This table covers 8 crystals of space group R32. The columns give Young's modulus, minimum direct gap and mean nearest-neighbour distance, calculated with PBEsol in the unnamed code. The column for mean atomic mass is not a result of the calculations. It is taken from the formula.

```
crystal	Young's modulus (GPa)	minimum direct gap (eV)	mean nearest-neighbour distance (Å)	mean atomic mass (u)
YTlO3	112.7	1.37	2.2190	68
CdSnO3	132.5	0.64	2.1104	56
YInO3	158.5	2.80	2.1764	50
YGaO3	171.6	3.35	2.0623	41
ScFeO3	201.4	0.97	2.0070	30
YAlO3	204.5	4.26	2.0069	33
GaFeO3	205.5	0.81	1.9420	35
AlInO3	233.9	2.80	1.9726	38
```

Sorted by Young's modulus, the crystals show a mostly falling mean nearest-neighbour distance. A crystal with a higher Young's modulus usually has a smaller mean nearest-neighbour distance. Compare YInO3 and CdSnO3. For YInO3, the Young's modulus is 158.5 GPa, for CdSnO3 it is 132.5 GPa. So the Young's modulus of YInO3 is higher. But the mean nearest-neighbour distance of YInO3, 2.1764 Å, is larger than that of CdSnO3, 2.1104 Å. Series with one element moving down a group: YAlO3 204.5 GPa, YGaO3 171.6 GPa, YInO3 158.5 GPa, YTlO3 112.7 GPa. The Young's modulus falls at each step. The Young's modulus is highest for AlInO3 (233.9 GPa) and lowest for YTlO3 (112.7 GPa).